# Computed electron affinity and ionisation energy for films with (0001) faces that contain oxygen

What follows is a set of 11 films with (0001) faces that contain oxygen, with the electron affinity and ionisation energy of each worked out by calculation with PBE in Quantum ESPRESSO.

\begin{tabular}{lrrrr}
\hline
crystal & crystal structure & film & electron affinity (eV) & ionisation energy (eV) \\
\hline
Ge5Se4O6(0001) & – & 10 Å, Se at the surface & 5.297 & 5.405 \\
GaInO3(0001) & R-3 & 9.5 Å & 4.514 & 6.260 \\
Si2SO3(0001) & – & 7 Å, S at the surface & 4.309 & 7.123 \\
TiZnO3(0001) & R-3 & 14.1 Å & 3.214 & 6.378 \\
Sc2O3(0001) & P-3m1 & 11.1 Å & 3.124 & 6.957 \\
MgO(0001) & – & 11 Å, Mg at the surface & 2.210 & 5.533 \\
ScAl2GaO6(0001) & – & 9 Å, Sc at the surface & 1.303 & 3.720 \\
YGa3O6(0001) & – & 9 Å, Y at the surface & 1.147 & 2.635 \\
MgSiO3(0001) & R-3 & 18.3 Å & 1.126 & 5.149 \\
YAl2GaO6(0001) & – & 9 Å, Y at the surface & 1.110 & 2.237 \\
CaMgSn2O6(0001) & – & 10 Å, Ca at the surface & 1.067 & 3.633 \\
\hline
\end{tabular}

Where the ionisation energy is higher, the electron affinity is usually larger as well. The trend is not without exceptions. The ionisation energy of Sc2O3(0001) is higher than that of Ge5Se4O6(0001), 6.957 eV compared with 5.405 eV, but the electron affinity of Sc2O3(0001) is smaller: 3.124 eV against 5.297 eV.